### Calculated gap between filled and empty levels, maximum atomic spin moment, substitution energy and change in volume per atom for germanium-doped crystals

We calculated gap between filled and empty levels, maximum atomic spin moment, substitution energy and change in volume per atom for 8 germanium-doped crystals with PBEsol, running the unnamed code. The values follow.

| crystal | crystal structure | defect | gap between filled and empty levels (eV) | max. spin moment of an atom (μB) | substitution energy (eV) | change in volume (%) |
|---|---|---|---|---|---|---|
| Mn4Al11 | P-1 | Ge-doped, cell of 30 atoms | 0.07 | 0.87 | 0.16 | -0.12 |
| BaTiO3 | R3m | Ge-doped, cell of 35 atoms | 0.49 | 0.58 | 9.42 | 5.83 |
| MgAl2O4 | spinel | Ge-doped, cell of 56 atoms | 0.00 | 0.25 | 5.77 | 1.43 |
| In2Si2O7 | C2/m | Ge-doped, cell of 33 atoms | 0.00 | 0.24 | 2.00 | -0.97 |
| InBiO3 | R3c | Ge-doped, cell of 40 atoms | 0.48 | 0.19 | 1.02 | -0.70 |
| NaNO3 | R-3c | Ge-doped, cell of 30 atoms | 0.00 | 0.17 | 0.21 | 4.53 |
| LaAsO4 | I4_1/a | Ge-doped, cell of 24 atoms | 0.00 | 0.14 | 1.15 | 0.57 |
| BiVO4 | I4_1/a | Ge-doped, cell of 24 atoms | 0.29 | 0.13 | 1.76 | -1.45 |

No clear link between gap between filled and empty levels and maximum atomic spin moment appears here. Energies are given for neutral defects, with the pure elements as the source and sink of atoms.